For 10 crystals of four elements, density and mean nearest-neighbour distance were computed at the PET-OMat-S+D3(BJ) level using UPET 0.3.1 and are summarized in the table. The mean atomic masses listed are formula-based values, not calculation results.

| crystal | density (g/cm³) | mean nearest-neighbour distance (Å) | mean atomic mass (u) |
|---|---|---|---|
| Rb2ScAgBr6 (Fm-3m) | 4.144 | 2.897 | 80 |
| Rb2ScAgBr6 (P4/mmm) | 4.099 | 2.877 | 80 |
| In4SbAs2P (Pm) | 5.395 | 2.630 | 95 |
| MgAlSe2I (P2/m) | 4.175 | 2.595 | 67 |
| Hf2TiSnS8 (Cm) | 5.116 | 2.491 | 65 |
| GaIn3AsP3 (Pmm2) | 4.877 | 2.478 | 73 |
| WMoTeS3 (Pm) | 7.181 | 2.451 | 84 |
| Ba3SrNb2O9 (P6_3/mmc) | 5.438 | 2.179 | 55 |
| Sc3AlInN5 (Imm2) | 5.245 | 2.164 | 35 |
| Sr2HfTiO6 (Amm2) | 6.285 | 2.085 | 50 |

The density ranges from 4.099 g/cm³ for Rb2ScAgBr6 (P4/mmm) to 7.181 g/cm³ for WMoTeS3. The data show a general trend of density falling with increasing mean nearest-neighbour distance. For In4SbAs2P and GaIn3AsP3 the trend does not hold: In4SbAs2P has the larger mean nearest-neighbour distance (2.630 Å, 2.478 Å for GaIn3AsP3), and its density of 5.395 g/cm³ is higher than the 4.877 g/cm³ of GaIn3AsP3.